### Computed minimum direct gap, ionisation energy and electron affinity for films with (110) faces that contain selenium

We ran PBE calculations in CP2K 2026.2 for 13 films with (110) faces that contain selenium. The table shows the resulting minimum direct gap, ionisation energy and electron affinity. The structures were relaxed beforehand with PBEsol.

| crystal | crystal structure | film | minimum direct gap (eV) | ionisation energy (eV) | electron affinity (eV) |
|---|---|---|---|---|---|
| Pb2TeSe(110) | Pmc2_1 | 15.9 Å | 0.35 | 4.48 | 4.134 |
| InCuSe2(110) | I-42d | 6.1 Å | 1.00 | 5.10 | 4.437 |
| Sn4PbSe5(110) | I4/mmm | 9.0 Å | 0.25 | 4.04 | 3.818 |
| TiSnSe4(110) | Imma | 7.8 Å | 0.28 | 5.68 | 5.405 |
| Pb5Te4Se(110) | I4/mmm | 6.4 Å | 0.86 | 4.08 | 3.231 |
| SnSeS(110) | – | 8 Å, S at the surface | 0.70 | 5.91 | 5.226 |
| Pb4TeSe2S(110) | P4mm | 15.4 Å | 0.44 | 4.34 | 3.962 |
| Cs2Pt3Se2S2(110) | Fmm2 | 5.6 Å | 0.27 | 3.32 | 3.061 |
| Sn3Se3S2O(110) | – | 8 Å, O at the surface | 0.65 | 5.92 | 5.303 |
| Sn3TeSe3S2(110) | – | 8 Å, Te at the surface | 0.40 | 5.45 | 5.062 |
| Sn4Pb2Te3Se3(110) | P2/m | 3.8 Å | 0.21 | 4.38 | 4.171 |
| LiAsSe2(110) | C2/m | 16.2 Å | 0.28 | 4.99 | 4.719 |
| GeSe2(110) | I-42d | 10.2 Å | 1.38 | 5.86 | 4.500 |

Of all crystals here, TiSnSe4(110) has the largest electron affinity (5.405 eV) and Cs2Pt3Se2S2(110) the smallest electron affinity (3.061 eV). Where the electron affinity is larger, the ionisation energy is usually higher too. The trend fails for TiSnSe4(110) and SnSeS(110). TiSnSe4(110) has the larger electron affinity of the two, 5.405 eV against 5.226 eV. Still, its ionisation energy is lower, at 5.68 eV against 5.91 eV. The 5 crystals that contain lead have a mean electron affinity of 3.863 eV. For the others, the mean is 4.714 eV.